### Formation energy, density and volume per atom of crystals of space group Amm2 from calculation

For 10 crystals of space group Amm2, the following table gives the formation energy, density and volume per atom. These values come from calculations with PET-MAD-S 1.6, carried out in UPET 0.3.1. While the other values are calculated, the mean atomic mass simply follows from the chemical formula of each crystal.

| crystal | formation energy (eV/atom) | density (g/cm³) | mean atomic mass (u) | volume per atom (Å³) |
|---|---|---|---|---|
| La3GaIn2Pt3 | -1.1089 | 10.3 | 144.6 | 23.23 |
| SrCdSn2 | -0.2966 | 5.9 | 109.4 | 30.79 |
| AlGa3Sb4 | -0.2407 | 5.2 | 90.4 | 29.08 |
| AlIn3As4 | -0.4221 | 5.2 | 83.9 | 26.95 |
| TaWMoN3 | -0.6539 | 13.5 | 83.8 | 10.33 |
| MgCd | -0.0819 | 5.4 | 68.4 | 20.93 |
| NbSe2F | -1.2507 | 4.0 | 67.5 | 27.68 |
| GaAl3As4 | -0.5722 | 4.1 | 56.3 | 22.90 |
| ZrTi2VSi8 | -0.4903 | 4.4 | 38.5 | 14.41 |
| Sc5GaN6 | -1.7976 | 4.0 | 31.5 | 12.96 |

The table suggests that the mean atomic mass follows the density in the same direction, so that a higher density generally goes along with a higher mean atomic mass. Compare TaWMoN3 with SrCdSn2: TaWMoN3 has the higher density, 13.5 g/cm³ against 5.9 g/cm³, while its mean atomic mass of 83.8 u is lower than the 109.4 u of SrCdSn2. The heavier atoms of SrCdSn2 would on their own raise its density, yet SrCdSn2 is still less dense than TaWMoN3. This follows entirely from the space its atoms occupy: the volume per atom is 30.79 Å³, while that of TaWMoN3 is 10.33 Å³. As density equals the mean atomic mass divided by the volume per atom, the greater volume outweighs the greater mass.